**Substitution energy and density of states near the Fermi level of arsenic-doped crystals**

Each row gives substitution energy and density of states near the Fermi level for one of 16 arsenic-doped crystals. The numbers were calculated with PBEsol, using VASP.

```
crystal     crystal structure                             defect  substitution energy (eV)  DOS within 0.4 eV of the Fermi level (states/eV per atom)
W5Si6Ge4                   Cm         As-doped, cell of 30 atoms                     0.446                                                      0.203
Co3NiSi8                 C2/m         As-doped, cell of 36 atoms                     0.872                                                      0.250
In4Sn3Pb                I-42m         As-doped, cell of 32 atoms                    -0.254                                                      0.517
TiPtTeSe3                   –  As-doped, sheet, cell of 36 atoms                     0.598                                                      0.231
NiWP                    P-62m         As-doped, cell of 27 atoms                     1.414                                                      0.591
Si5C                     P2/m         As-doped, cell of 24 atoms                    -1.158                                                      0.103
Si4Ge2SnC3               P3m1         As-doped, cell of 30 atoms                     1.106                                                      0.221
Zr2Si                  I4/mcm         As-doped, cell of 24 atoms                    -0.623                                                      0.533
BaSrSi4                  P2/m         As-doped, cell of 24 atoms                    -0.014                                                      0.315
Cu3SbS4                 I-42m         As-doped, cell of 32 atoms                     0.212                                                      0.309
YSb                 rock salt         As-doped, cell of 32 atoms                    -0.569                                                      0.166
CoNiSi4                  R-3m         As-doped, cell of 24 atoms                     1.035                                                      0.207
NbCoSb           half-Heusler         As-doped, cell of 24 atoms                    -0.470                                                      1.006
Si7C                     Amm2         As-doped, cell of 32 atoms                    -1.904                                                      0.124
Ta5Si3                 I4/mcm         As-doped, cell of 32 atoms                     1.004                                                      0.387
Ag5HgSn2                   Pm         As-doped, cell of 32 atoms                     0.524                                                      0.271
```

Of all entries, As-doped NbCoSb has the highest density of states near the Fermi level, 1.006 states/eV per atom. As-doped Si5C has the lowest one, 0.103 states/eV per atom. We see no clear pattern between substitution energy and density of states near the Fermi level in this set. Among the entries, 3 contain carbon. Their density of states near the Fermi level averages 0.149 states/eV per atom, while the other crystals average 0.384 states/eV per atom. The defects are neutral. Their energies are for atoms exchanged with the pure elements.